Crystals that contain aluminium: calculated effective hole mass, effective electron mass and band gap

Listed below are 12 crystals that contain aluminium together with their effective hole mass, effective electron mass and band gap, as calculated with revPBE in GPAW. These calculations start from structures previously relaxed with PBEsol. The mean atomic mass is included for reference. It comes from the formula, not from the calculations.

```
crystal,hole mass (mₑ),electron mass (mₑ),band gap (eV),mean atomic mass (u)
AlInCu2Te4 (I-4),0.17,0.1,0.68,97.4
AlGaSbP (P222_1),0.19,0.1,0.51,62.4
AlGa2SbP2 (Imm2),0.20,0.2,0.86,58.4
Al4GaIn7N12 (P3m1),0.24,0.1,0.53,47.9
Sc2AlGaS6 (Cm),0.56,0.6,1.29,37.9
ScAlGaInS6 (Cm),0.62,0.6,1.51,44.9
LaAlO3 (P3m1),1.19,0.4,2.48,42.8
YAlGaN3 (P1),1.25,0.6,2.46,37.9
YAlGaN3 (Cm),1.28,0.6,2.47,37.9
LuYAl2O6 (P-3m1),1.33,0.4,3.71,41.4
Sc2AlBiO6 (R3),2.94,0.9,2.59,42.2
AlPO4 (I-4),3.98,0.6,6.00,20.3
```

In this set, no crystal exceeds AlPO4 in effective hole mass (3.98 mₑ), and none falls below AlInCu2Te4 (0.17 mₑ). As a rule, crystals with a larger effective hole mass also tend to have a larger band gap, though the tendency is not strict. A counterexample is provided by AlGaSbP and AlInCu2Te4. With an effective hole mass of 0.19 mₑ, AlGaSbP lies above AlInCu2Te4 at 0.17 mₑ, but its band gap, at 0.51 eV, is smaller than the 0.68 eV found for AlInCu2Te4. Averaged over the 4 crystals that contain oxygen, the effective hole mass is 2.36 mₑ, compared with 0.56 mₑ for the remaining ones.